Below you will find 17 point defects in crystals that contain sulfur. Their distance to the site's neighbours and change in volume per atom were calculated with LDA, and SIESTA was the program used.

```
crystal   crystal structure                                            defect  mean distance to neighbours (Å)  change in volume (%)
Co3S4                 Fd-3m                                          16.7% Ni                            2.117                  0.63
VW2MoS8                Pmm2                        Fe-doped, cell of 24 atoms                            2.300                 −1.77
HgS             zinc blende                        Al-doped, cell of 32 atoms                            2.302                 −0.81
Cu3SbS4               I-42m                                          16.7% Zn                            2.329                  2.63
CrCuS2                  R3m  14.3% Co, +3% biaxial strain in the (0001) plane                            2.350                 −0.86
PdS                  P4_2/m                                          6.25% Au                            2.378                  0.69
Nb3S2O2                  Pm                                             25% P                            2.444                  0.83
NbW3S8                 Imm2                                          12.5% Cl                            2.453                  0.72
In5AgS8               F-43m                                            10% Zn                            2.510                 −1.93
TiPtS4                P-3m1                        In-doped, cell of 24 atoms                            2.573                  1.43
KMo3S3               P6_3/m                                           16.7% W                            2.601                  0.06
Sn5Se7S3               P3m1                                           4.76% P                            2.604                 −1.64
ZrHf3S8                C2/m                                          6.25% Br                            2.725                  0.79
Pb5SeS4                Immm                                           12.5% P                            2.883                 −1.09
TaMoTe3S               P3m1                                          8.33% Bi                            2.886                 −0.18
Sb4Te5S                  P1                        Br-doped, cell of 30 atoms                            3.026                 −0.10
Bi3Te2S               P-3m1                                          6.25% Se                            3.125                 −0.68
```

Among these crystals, Bi3Te2S with 6.25% Se has the largest distance to the site's neighbours (3.125 Å). The smallest value, 2.117 Å, is found for Co3S4 with 16.7% Ni. Next, look at change in volume per atom against distance to the site's neighbours. Here the values do not follow any clear pattern. Of the crystals listed, 3 contain tellurium. Their mean distance to the site's neighbours is 3.012 Å, while the others have a mean of 2.469 Å.